We calculated the minimum direct gap and ionisation energy of 10 films that contain aluminium with revPBE, using Quantum ESPRESSO, and collected the results in this table. The crystal structures were relaxed with PBE before these calculations.

| crystal | crystal structure | film | minimum direct gap (eV) | ionisation energy (eV) |
|---|---|---|---|---|
| AlP(110) | – | 8 Å, P at the surface | 1.86 | 5.72 |
| AlBSbAs(11-20) | R3m | 7.8 Å | 0.91 | 4.89 |
| AlBN2(11-20) | R3m | 8.6 Å | 2.60 | 4.92 |
| ScAlGa2O6(100) | – | 12 Å, Sc at the surface | 3.45 | 6.38 |
| AlGa2P3(010) | – | 12 Å, P at the surface | 1.84 | 5.44 |
| AlGa2SbP2(010) | – | 12 Å, Sb at the surface | 0.64 | 4.17 |
| AlGaO3(100) | – | 12 Å, Al at the surface | 3.10 | 6.69 |
| Al2SbP(110) | – | 8 Å, Sb at the surface | 0.51 | 4.27 |
| Al2PN(11-20) | P3m1 | 3.5 Å | 2.74 | 5.63 |
| AlGa2InO6(100) | – | 12 Å, In at the surface | 2.39 | 6.47 |

The minimum direct gap ranges from 0.51 eV for Al2SbP(110) up to 3.45 eV for ScAlGa2O6(100). The ionisation energy and the minimum direct gap mostly move together, so a higher ionisation energy usually means a larger minimum direct gap. AlP(110) and AlBN2(11-20) go against the trend. With 5.72 eV against 4.92 eV, AlP(110) has the higher ionisation energy, yet its minimum direct gap of 1.86 eV is smaller than the 2.60 eV of AlBN2(11-20). For the 3 crystals that contain antimony, the mean minimum direct gap comes to 0.69 eV. The remaining crystals average 2.57 eV. The ionisation energy hardly tells AlBSbAs(11-20) and AlBN2(11-20) apart (4.89 eV against 4.92 eV). The minimum direct gap does, with 0.91 eV against 2.60 eV.